Calculations with PBE in ABINIT were carried out for 11 crystals that contain silicon. The table gives the resulting minimum direct gaps. The column for mean atomic mass requires no calculation of the kind described above. It is determined by the formula.

```
crystal  structure  mean atomic mass (u)  minimum direct gap (eV)
SiGe3          R3m                  61.5                     0.21
SiGe           R3m                  50.4                     0.58
SiGe          Imm2                  50.4                     0.46
Si2Ge         Imm2                  42.9                     1.08
SiSnC2        P3m1                  42.7                     1.94
SnSiO4        Pmma                  35.1                     2.12
GeSiC2        P3m1                  31.2                     3.45
ZrSiO4      I4_1/a                  30.6                     4.27
Si7SnC8         Cm                  25.7                     1.69
TiSiO4       F-43m                  23.3                     4.26
SiO2         P2_13                  20.0                     5.65
```

- The minimum direct gap and the mean atomic mass tend to move in opposite directions: where the minimum direct gap is larger, the mean atomic mass is mostly lower.
- Comparing SnSiO4 with Si7SnC8 gives a counterexample. The minimum direct gap is larger for SnSiO4 (2.12 eV against 1.69 eV), while the mean atomic mass is higher (35.1 u against 25.7 u).
- The minimum direct gap ranges from 0.21 eV for SiGe3 to 5.65 eV for SiO2.